Calculated minimum optical phonon frequency and elastic constant C11 for crystals that contain gallium

Below are the minimum optical phonon frequency and elastic constant C11 of 12 crystals that contain gallium, each calculated with MACE-MPA-0 using MACE.

```
crystal      structure  min. optical phonon at Γ (cm⁻¹)  C11 (GPa)
Mn3GaFe3Ge        P4mm                            118.7        136
DyGaO3             R3c                            117.0        281
Cr3Ga2Fe3C2      P-4m2                             88.4        311
GaInBi2O6           R3                             86.1        218
GaInS3             R32                             57.5        122
GaInSb2          P-4m2                             50.2         79
GaIn4As4P        I-4m2                             46.5         94
GdGa3B3            R3m                             40.1         79
Al7GaAu4           R3m                             39.9        164
AlGaIn2Sb4         R3m                             30.8         77
GaRu2         P6_3/mmc                            -83.7        336
Al2GaInO6        P-6m2                           -207.7        246
```

Of all entries, GaRu2 shows the highest elastic constant C11, 336 GPa. At the other end is AlGaIn2Sb4, with 77 GPa. In this table, the minimum optical phonon frequency and the elastic constant C11 show no clear relation.

For Mn3GaFe3Ge and DyGaO3, a near match in minimum optical phonon frequency (118.7 cm⁻¹, 117.0 cm⁻¹) comes with a clear gap in elastic constant C11 (136 GPa, 281 GPa). The 3 crystals that contain oxygen have a mean elastic constant C11 of 248 GPa. The others average 155 GPa.

Negative entries in this table are imaginary frequencies. They show that the structure is not stable in this form.